# Crystals of space group Imm2: density of states near the Fermi level, mean nearest-neighbour distance and density

Using SIESTA with RPBE, we calculated the density of states near the Fermi level, mean nearest-neighbour distance and density of 8 crystals of space group Imm2. The table summarises these values.

| crystal | DOS within 0.2 eV of the Fermi level (states/eV per atom) | mean nearest-neighbour distance (Å) | density (g/cm³) |
|---|---|---|---|
| Si2C | 0.137 | 2.00 | 2.821 |
| VWN2 | 0.543 | 2.14 | 11.248 |
| ZrTiNbN3 | 0.412 | 2.20 | 6.815 |
| TaNbC2 | 0.857 | 2.29 | 10.479 |
| CoNiRuSi6 | 0.411 | 2.36 | 5.081 |
| NiIrRuSi6 | 0.361 | 2.40 | 6.398 |
| NiPtRuSi6 | 0.269 | 2.41 | 6.343 |
| TiNbMo2 | 0.912 | 2.74 | 8.220 |

Crystals with a higher density mostly have a higher density of states near the Fermi level as well, although this is a tendency rather than a strict rule. An exception appears with VWN2 and TiNbMo2. The density of states near the Fermi level of VWN2 is lower (0.543 states/eV per atom, against 0.912 states/eV per atom for TiNbMo2), even though VWN2 has the higher density (11.248 g/cm³, against 8.220 g/cm³). For the density of states near the Fermi level, the two extremes are TiNbMo2, at 0.912 states/eV per atom, and Si2C, at 0.137 states/eV per atom. With RPBE, calculated volumes usually come out slightly above measured ones, and the densities correspondingly slightly below.